### Crystals of the NiAs type: mean nearest-neighbour distance and density

So we have 9 crystals of the NiAs type. For each, the table shows the mean nearest-neighbour distance and density, calculated with HSEsol. The code was the unnamed code.

\begin{tabular}{lrr}
\hline
crystal & mean nearest-neighbour distance (Å) & density (g/cm³) \\
\hline
AgSn & 2.812 & 8.4 \\
CrP & 2.276 & 6.0 \\
TaS & 2.487 & 11.9 \\
NbS & 2.490 & 6.9 \\
CuSn & 2.584 & 8.3 \\
AuBi & 2.866 & 13.6 \\
InAu & 2.809 & 11.9 \\
NiS & 2.329 & 6.0 \\
MoP & 2.427 & 7.6 \\
\hline
\end{tabular}

Now compare the mean nearest-neighbour distance with the density. A larger mean nearest-neighbour distance mostly comes with a higher density. But look at CuSn and TaS. CuSn has the larger mean nearest-neighbour distance, 2.584 Å against 2.487 Å. Yet its density is lower: 8.3 g/cm³ against 11.9 g/cm³.